Fermi velocity, maximum atomic spin moment and degree of spin polarisation near the Fermi level calculated for crystals of three elements

The Fermi velocity, maximum atomic spin moment and degree of spin polarisation near the Fermi level of 11 crystals of three elements are listed in the table below. All values were calculated at the r2SCAN+rVV10 level with VASP 6.6.1. The atomic positions and cell parameters had been optimized with PBEsol before these calculations were performed.

| crystal | structure | mean Fermi velocity (×10⁵ m/s) | max. spin moment of an atom (μB) | degree of spin polarisation (%) |
|---|---|---|---|---|
| LaCeMg2 | Heusler | 1.5 | 0.95 | 46.54 |
| AlCo2Cu | P4/mmm | 3.0 | 1.17 | 51.75 |
| FePtB2 | Amm2 | 4.3 | 1.75 | 16.72 |
| CoCu2Ag | Pmm2 | 2.9 | 1.81 | 65.38 |
| ZnCoTe2 | R3m | 3.3 | 2.00 | 30.46 |
| FeCoNi | P3m1 | 3.0 | 2.77 | 72.61 |
| Fe2CoNi | Pmmm | 3.6 | 2.79 | 66.34 |
| Fe2NiPt | Pmmm | 4.8 | 3.02 | 50.12 |
| MnBe2Co | Heusler | 4.7 | 3.08 | 38.48 |
| Mn2AlCu | Pmmm | 3.7 | 3.26 | 53.06 |
| MnZn2Au | P4/mmm | 5.5 | 3.33 | 27.64 |

Crystals with a larger maximum atomic spin moment tend to have a higher Fermi velocity as well. An exception is found for FeCoNi and FePtB2. The maximum atomic spin moment of FeCoNi is larger (2.77 μB against 1.75 μB), yet its Fermi velocity is lower (3.0 ×10⁵ m/s against 4.3 ×10⁵ m/s). A mean maximum atomic spin moment of 3.22 μB is obtained for the 3 crystals that contain manganese, and one of 2.03 μB for the remaining crystals.